Calculated maximum shift of a host atom and outward shift of the neighbours of 8 oxygen vacancies in crystals that contain oxygen. Method PW91, program SIESTA.

```json
[
  {"crystal": "HfSnO4", "crystal structure": "Cmmm", "defect": "O vacancy (next to 1 Hf and 2 Sn), cell of 23 atoms", "max. shift of a host atom (Å)": 0.178, "mean outward shift of neighbours (Å)": -0.06},
  {"crystal": "MgZn5O6", "crystal structure": "P3m1", "defect": "O vacancy (site 2 of 6), cell of 35 atoms", "max. shift of a host atom (Å)": 0.300, "mean outward shift of neighbours (Å)": -0.21},
  {"crystal": "KNa2AuO2", "crystal structure": "Pnnm", "defect": "O vacancy, cell of 23 atoms", "max. shift of a host atom (Å)": 0.349, "mean outward shift of neighbours (Å)": -0.05},
  {"crystal": "ZrHfO4", "crystal structure": "P-4m2", "defect": "O vacancy (next to 2 Zr), cell of 23 atoms", "max. shift of a host atom (Å)": 0.092, "mean outward shift of neighbours (Å)": -0.07},
  {"crystal": "CaMgZnO3", "crystal structure": "P3m1", "defect": "O vacancy (next to 3 Mg and 1 Zn), cell of 23 atoms", "max. shift of a host atom (Å)": 0.289, "mean outward shift of neighbours (Å)": -0.04},
  {"crystal": "Ba3ZrRu2O9", "crystal structure": "P6_3/mmc", "defect": "O vacancy (next to 2 Ru), cell of 29 atoms", "max. shift of a host atom (Å)": 0.177, "mean outward shift of neighbours (Å)": -0.08},
  {"crystal": "MgCO3", "crystal structure": "R-3c", "defect": "O vacancy, cell of 39 atoms", "max. shift of a host atom (Å)": 0.189, "mean outward shift of neighbours (Å)": -0.19},
  {"crystal": "Ti3WO8", "crystal structure": "Cmmm", "defect": "O vacancy (site 3 of 3), cell of 23 atoms", "max. shift of a host atom (Å)": 0.406, "mean outward shift of neighbours (Å)": -0.10}
]
```

Outward shift of the neighbours shows no clear dependence on maximum shift of a host atom among these crystals.